We start from 12 point defects in crystals that contain silicon. For each of them the table gives the maximum atomic spin moment and change in volume per atom, calculated at the PBEsol level with VASP 6.6.1.

```
crystal    crystal structure                                             defect  max. spin moment of an atom (μB)  change in volume (%)
SiC                 wurtzite  25% Sb, −0.75% biaxial strain in the (0001) plane                              0.31                 14.17
SnSiO4                  P2_1                         Ta-doped, cell of 24 atoms                              0.25                 10.44
SiO2                  Pna2_1                                             25% Sb                              0.22                  5.80
Si3Sn3N8                 P-6                         In-doped, cell of 28 atoms                              0.14                  4.14
SiGeO4                  Cmmm                          V-doped, cell of 24 atoms                              0.98                  2.79
SiGeN2O                   Cc                                           16.7% Ga                              0.12                  2.70
MnSi                   P2_13                                           12.5% Zn                              1.49                  1.97
Hf3Si3N8                  R3                         In-doped, cell of 28 atoms                              0.36                  1.75
Si2GeN4                I-42d                         Al-doped, cell of 28 atoms                              0.08                  1.55
Si5GeN8                  I-4                                             10% Al                              0.06                  1.46
ZrHfSi2O8              P-4m2                                            6.25% N                              0.54                  0.21
SiSeS                     P1                                            8.33% P                              0.30                 -1.14
```

Knowing the change in volume per atom of a crystal here tells us little about its maximum atomic spin moment. The maximum atomic spin moment is largest for MnSi with 12.5% Zn, at 1.49 μB, and smallest for Si5GeN8 with 10% Al, at 0.06 μB.